**Computed formation energy, minimum optical phonon frequency, maximum zone-centre phonon frequency without LO shift and mean nearest-neighbour distance in a set of crystals of three elements**

Listed here are 13 crystals of three elements together with their formation energy, minimum optical phonon frequency, maximum zone-centre phonon frequency without LO shift and mean nearest-neighbour distance. The values were computed with PET-OMat-S in UPET.

\begin{tabular}{lrrrrr}
\hline
crystal & structure & formation energy (eV/atom) & min. optical phonon at Γ (cm⁻¹) & max. phonon at Γ, no LO shift (cm⁻¹) & mean nearest-neighbour distance (Å) \\
\hline
CoCuAg2 & P-6m2 & 0.29 & 54.8 & 210.6 & 2.75 \\
HfTiSi & P-62m & -0.72 & 107.0 & 432.6 & 2.66 \\
Co2IrRu & C2/m & 0.10 & 127.6 & 249.7 & 2.58 \\
PdRuSi2 & P4/mmm & -0.37 & 48.8 & 375.7 & 2.58 \\
Al3Co2Ir & P4/mmm & -0.72 & 120.6 & 413.3 & 2.50 \\
MgCuP & P-62m & -0.43 & 81.4 & 320.0 & 2.50 \\
Ta3AlCo8 & C2/m & -0.28 & 76.0 & 417.9 & 2.49 \\
CuAuBr2 & P3m1 & -0.15 & -34.4 & 184.3 & 2.46 \\
BaZn2B2 & I4/mmm & 0.41 & 92.9 & 422.2 & 2.43 \\
AgSnN & P6\_3mc & 0.40 & -51.4 & 434.3 & 2.37 \\
Sc3AlN4 & P4/mmm & -1.71 & -82.9 & 742.1 & 2.13 \\
TaAl2C2 & P6\_3/mmc & -0.16 & 31.7 & 624.3 & 2.10 \\
RuBC & P6\_3mc & 0.26 & -128.3 & 820.5 & 1.82 \\
\hline
\end{tabular}

The highest minimum optical phonon frequency in the table is that of Co2IrRu, at 127.6 cm⁻¹, and the lowest is that of RuBC, at -128.3 cm⁻¹. A higher minimum optical phonon frequency mostly goes together with a larger mean nearest-neighbour distance in this table. One departure from this concerns Al3Co2Ir and CoCuAg2. Although the minimum optical phonon frequency of Al3Co2Ir is higher, at 120.6 cm⁻¹ against 54.8 cm⁻¹, its mean nearest-neighbour distance is smaller, at 2.50 Å against 2.75 Å. BaZn2B2 and PdRuSi2 form a further pair that does not follow the tendency. For BaZn2B2 the minimum optical phonon frequency is 92.9 cm⁻¹ and for PdRuSi2 it is 48.8 cm⁻¹, so the minimum optical phonon frequency of BaZn2B2 is higher. The mean nearest-neighbour distance of BaZn2B2, 2.43 Å, is still smaller than that of PdRuSi2, 2.58 Å. The 4 crystals that contain cobalt have a mean minimum optical phonon frequency of 94.8 cm⁻¹. The others have a mean of 7.2 cm⁻¹.

Negative entries in the phonon frequency table are to be read as imaginary frequencies, and each one shows that the structure, as given, is not stable.